Here are 7 crystals that contain lithium with their electronic permittivity and band gap. The values were calculated with r2SCAN, using the unnamed code.

| crystal | structure | electronic relative permittivity | band gap (eV) |
|---|---|---|---|
| LiF | rock salt | 1.99 | 10.33 |
| LiCl | rock salt | 2.83 | 7.29 |
| Li4Cl3F | Pm-3m | 2.64 | 6.63 |
| LiH | rock salt | 3.89 | 3.63 |
| Li2PtH6 | Fm-3m | 3.85 | 3.33 |
| LiTaO3 | cubic perovskite | 4.68 | 2.86 |
| Li3N | P6/mmm | 5.12 | 1.48 |

On the whole, the band gap goes down as the electronic permittivity goes up: where the electronic permittivity is higher, the band gap is mostly smaller. An example that does not fit is LiCl, whose electronic permittivity of 2.83 is higher than the 2.64 of Li4Cl3F, while its band gap, at 7.29 eV, is larger than the 6.63 eV of Li4Cl3F. The band gap ranges from 1.48 eV for Li3N up to 10.33 eV for LiF.